Each of the 13 crystals of space group P6_3/mmc in the table was calculated with r2SCAN using VASP, and the columns give their mean nearest-neighbour distance and formation energy.

```
crystal  mean nearest-neighbour distance (Å)  formation energy (eV/atom)
Sn2SN2                                  2.27                      0.1293
Mo3Ge                                   2.71                      0.0293
RuSi                                    2.33                     -0.0381
MoC                                     2.20                     -0.0990
Na2SnPb                                 3.17                     -0.1651
TiAlAg                                  2.67                     -0.1686
YMgAg                                   2.98                     -0.2061
Li2MgSn                                 2.83                     -0.3605
ScOs2                                   2.69                     -0.4505
ThHfPd6                                 2.83                     -0.8955
RbO                                     2.22                     -1.0998
SrTiTe3                                 2.97                     -1.1044
CuScO2                                  1.90                     -2.6214
```

If the crystals are sorted by formation energy, their mean nearest-neighbour distance shows no clear pattern. Of the crystals listed, Na2SnPb has the largest mean nearest-neighbour distance, 3.17 Å, and CuScO2 the smallest, 1.90 Å. In formation energy, RbO and SrTiTe3 hardly differ (-1.0998 eV/atom against -1.1044 eV/atom). In mean nearest-neighbour distance, however, they are well apart, at 2.22 Å and 2.97 Å.